## Point defects in crystals that contain scandium: distance to the site's neighbours and change in volume per atom

The table below lists the distance to the site's neighbours and change in volume per atom of 12 point defects in crystals that contain scandium, all calculated with PBEsol in VASP 6.6.1.

```
crystal	crystal structure	defect	mean distance to neighbours (Å)	change in volume (%)
ScAl2InO6	R3	25% Si	1.818	-1.61
YSc2InN4	Pmmm	Ga-doped, cell of 32 atoms	2.217	-1.56
ScAl3N4	P3m1	Si-doped, cell of 32 atoms	1.800	-0.69
Sc2AlIn3N6	Pm	Si-doped, cell of 24 atoms	2.168	-0.27
ScN	I4/mmm	C-doped, −1% biaxial strain in the (001) plane, cell of 32 atoms	2.243	0.40
ScAlIn3N5	R3m	O-doped, cell of 30 atoms	2.171	0.96
ScTaN2	P6_3/mmc	Y-doped, cell of 32 atoms	2.277	1.55
ScAlN2	R-3m	Sn-doped, cell of 28 atoms	2.166	2.71
Sc3InN4	Cmmm	25% C	2.295	2.75
ScBO3	R-3c	25% Sn	2.261	3.79
ScZnInO4	R3m	Cl-doped, cell of 28 atoms	2.446	4.78
Sc2AlN3	P-3m1	8.33% Si	2.392	7.12
```

The largest distance to the site's neighbours belongs to Cl-doped ScZnInO4 (2.446 Å) and the smallest to Si-doped ScAl3N4 (1.800 Å). Crystals with a larger distance to the site's neighbours mostly have a larger change in volume per atom as well. With a distance to the site's neighbours of 2.217 Å, Ga-doped YSc2InN4 outranks Sn-doped ScAlN2 at 2.166 Å. Its change in volume per atom, however, comes out smaller: -1.56 % for Ga-doped YSc2InN4 against 2.71 % for Sn-doped ScAlN2. Among the crystals, 6 contain aluminium. Their mean distance to the site's neighbours is 2.086 Å, against 2.290 Å for all the others.